## Calculated densities of states near the Fermi level for crystals that contain nitrogen

For this exercise we calculated the densities of states near the Fermi level of 8 crystals that contain nitrogen with RPBE, using GPAW, and collected the results in the table. Before the calculations, all structures were relaxed with a different method, PBEsol. Unlike the other values, the mean atomic mass needs no calculation beyond the formula.

```
crystal,structure,mean atomic mass (u),DOS within 0.2 eV of the Fermi level (states/eV per atom)
TaNbN,P3m1,96.0,0.38
Zr2NO,R-3m,53.1,0.39
Li6BiN,P-6m2,33.1,0.03
HfTiN2,P4/mmm,63.6,0.40
NbN,WC type,53.5,0.11
AlBSbN,Pmc2_1,43.4,0.11
Pt2IN,P-4m2,132.8,0.46
CoPb2N2,I4/mmm,100.3,0.61
```

Of the crystals in the table, CoPb2N2 has the highest density of states near the Fermi level, 0.61 states/eV per atom, and Li6BiN has the lowest, 0.03 states/eV per atom. Compare the mean atomic mass with the density of states near the Fermi level: where one is higher, the other is usually higher too.

Compare TaNbN with Zr2NO. Although TaNbN has the higher mean atomic mass of the two (96.0 u against 53.1 u), its density of states near the Fermi level of 0.38 states/eV per atom is lower than the 0.39 states/eV per atom of Zr2NO. Zr2NO (53.1 u) and NbN (53.5 u) are close in mean atomic mass, yet they stand well apart in density of states near the Fermi level, at 0.39 states/eV per atom and 0.11 states/eV per atom.